All values in the table were calculated with PET-OMat-S using UPET 0.3.1. They cover the elastic constant C44, shear modulus and longitudinal speed of sound of 8 crystals of space group R3m.

| crystal | C44 (GPa) | shear modulus (GPa) | longitudinal speed of sound (km/s) |
|---|---|---|---|
| Co7W3Mo3 | 94.8 | 118.38 | 5.600 |
| CoNi2Pd2 | 66.3 | 76.21 | 5.295 |
| YGaIn3N5 | 26.0 | 39.86 | 5.346 |
| AlInSbP | 25.4 | 29.21 | 4.597 |
| In4CdP4Se | 23.4 | 27.34 | 4.393 |
| Ge3Sn2Pb2C | 19.7 | 21.27 | 3.360 |
| BaZrPCl | 20.3 | 19.59 | 3.814 |
| GdYPt2Pb2 | 18.3 | 14.35 | 2.965 |

Co7W3Mo3 has the highest shear modulus in the table (118.38 GPa), and GdYPt2Pb2 has the lowest shear modulus (14.35 GPa). Crystals with a higher shear modulus tend to have a higher elastic constant C44 as well. Compare Ge3Sn2Pb2C and BaZrPCl: shear modulus 21.27 GPa and 19.59 GPa, elastic constant C44 19.7 GPa and 20.3 GPa. Despite the higher shear modulus, Ge3Sn2Pb2C has the lower elastic constant C44.